# Hydrogen interstitials, computed defect formation energy and maximum shift of a host atom

Calculations with MACE-MPA-0 in MACE gave defect formation energy and maximum shift of a host atom for 13 hydrogen interstitials. The results are listed below.

| crystal | crystal structure | defect | defect formation energy (eV) | max. shift of a host atom (Å) |
|---|---|---|---|---|
| TaB2 | P6/mmm | H interstitial, +0.75% biaxial strain in the (0001) plane, cell of 25 atoms | 1.43 | 0.08 |
| GaP | zinc blende | H interstitial, cell of 33 atoms | 1.24 | 0.67 |
| Si | P6_3/mmc | H interstitial, cell of 37 atoms | 1.10 | 0.44 |
| MgO | Pm-3n | H interstitial, cell of 25 atoms | 1.00 | 0.32 |
| TaN | WC type | H interstitial, cell of 37 atoms | 0.48 | 0.06 |
| GaAlSb2 | C2/m | H interstitial, cell of 33 atoms | 0.32 | 0.22 |
| Cu | fcc | H interstitial, cell of 28 atoms | 0.24 | 0.04 |
| ScAl | R-3m | H interstitial, +4.5% biaxial strain in the (111) plane, cell of 33 atoms | 0.06 | 0.28 |
| HfVN2 | P-6m2 | H interstitial, cell of 33 atoms | -0.04 | 0.25 |
| Rb | bcc | H interstitial, cell of 33 atoms | -0.05 | 0.30 |
| HfTiO4 | Pc | H interstitial, cell of 25 atoms | -0.06 | 0.20 |
| IrO2 | rutile | H interstitial, cell of 25 atoms | -0.22 | 0.27 |
| V | bcc | H interstitial, cell of 33 atoms | -0.48 | 0.08 |

The defect formation energy is highest for the H interstitial in TaB2 (1.43 eV) and lowest for the H interstitial in V (-0.48 eV). Sorting by maximum shift of a host atom gives no clear order in the defect formation energy. We consider neutral defects only. The reference for exchanged atoms is the pure elements.